Each of the 10 crystals of space group Pmc2_1 in this table comes with its density, mean nearest-neighbour distance and formation energy, as calculated with LDA in VASP.

| crystal | density (g/cm³) | mean nearest-neighbour distance (Å) | formation energy (eV/atom) |
|---|---|---|---|
| TaPt2Si3 | 12.17 | 2.4450 | -0.6812 |
| Ti3NbPt2 | 11.12 | 2.6397 | -0.5785 |
| NbPt2Si3 | 10.53 | 2.4429 | -0.7296 |
| VPt2Si3 | 10.44 | 2.4188 | -0.6854 |
| NiPdSiGe | 8.13 | 2.3345 | -0.5081 |
| SrPbO2 | 8.12 | 2.3803 | -2.2473 |
| CoNi3Si2 | 7.82 | 2.2688 | -0.6392 |
| Ni2SiGe | 7.43 | 2.2721 | -0.4837 |
| NiPdSi2 | 7.09 | 2.3110 | -0.6073 |
| HfVO4 | 4.85 | 1.8547 | -3.1418 |

There is a clear tendency here for a higher density to come with a larger mean nearest-neighbour distance. CoNi3Si2 and NiPdSi2 go against this trend. CoNi3Si2 has the higher density (7.82 g/cm³ against 7.09 g/cm³), yet its mean nearest-neighbour distance is smaller, at 2.2688 Å against 2.3110 Å. On average, the density is 11.06 g/cm³ for the 4 crystals that contain platinum and 7.24 g/cm³ for the others. Of all the crystals here, TaPt2Si3 has the highest density (12.17 g/cm³) and HfVO4 the lowest (4.85 g/cm³).